Formation energy, lattice parameter c and volume per atom for crystals of space group P321 that contain fluorine

This table holds formation energy, lattice parameter c and volume per atom of 12 crystals of space group P321 that contain fluorine. None of it is measured. I calculated everything with PBE+U in VASP. I took the mean atomic mass from the formula, not from the calculations.

| crystal | formation energy (eV/atom) | c (Å) | volume per atom (Å³) | mean atomic mass (u) |
|---|---|---|---|---|
| KTmCoF6 | -3.466 | 5.61 | 16.55 | 42.33 |
| NaFeHgF6 | -2.452 | 5.20 | 14.74 | 43.71 |
| ScCoAgF6 | -2.920 | 5.00 | 14.13 | 36.19 |
| LiMnInF6 | -2.963 | 4.85 | 13.08 | 32.30 |
| GaNiCuF6 | -2.293 | 4.75 | 12.05 | 33.99 |
| MgFeCuF6 | -2.694 | 4.73 | 12.04 | 28.63 |
| LiTiMnF6 | -3.322 | 4.79 | 12.02 | 24.86 |
| LiMnGaF6 | -3.039 | 4.81 | 11.91 | 27.29 |
| CrNiCuF6 | -2.332 | 4.60 | 11.90 | 32.02 |
| LiNi6Ag2F18 | -2.107 | 4.58 | 11.84 | 33.96 |
| LiFeCoF6 | -2.691 | 4.64 | 11.43 | 26.19 |
| LiMnAlF6 | -3.454 | 4.77 | 11.34 | 22.54 |

A larger lattice parameter c tends to go with a larger volume per atom, though not in every case. Compare LiMnGaF6 and GaNiCuF6. The lattice parameter c of LiMnGaF6 is larger (4.81 Å against 4.75 Å), but its volume per atom, 11.91 Å³, is smaller than that of GaNiCuF6, 12.05 Å³. The tendency fails likewise for LiMnAlF6 and CrNiCuF6. Of the two, LiMnAlF6 has the larger lattice parameter c (4.77 Å versus 4.60 Å), but its volume per atom is smaller, at 11.34 Å³ versus 11.90 Å³. Replacing one element by the next in its group raises the lattice parameter c each time: LiMnAlF6 4.77 Å, LiMnGaF6 4.81 Å, LiMnInF6 4.85 Å.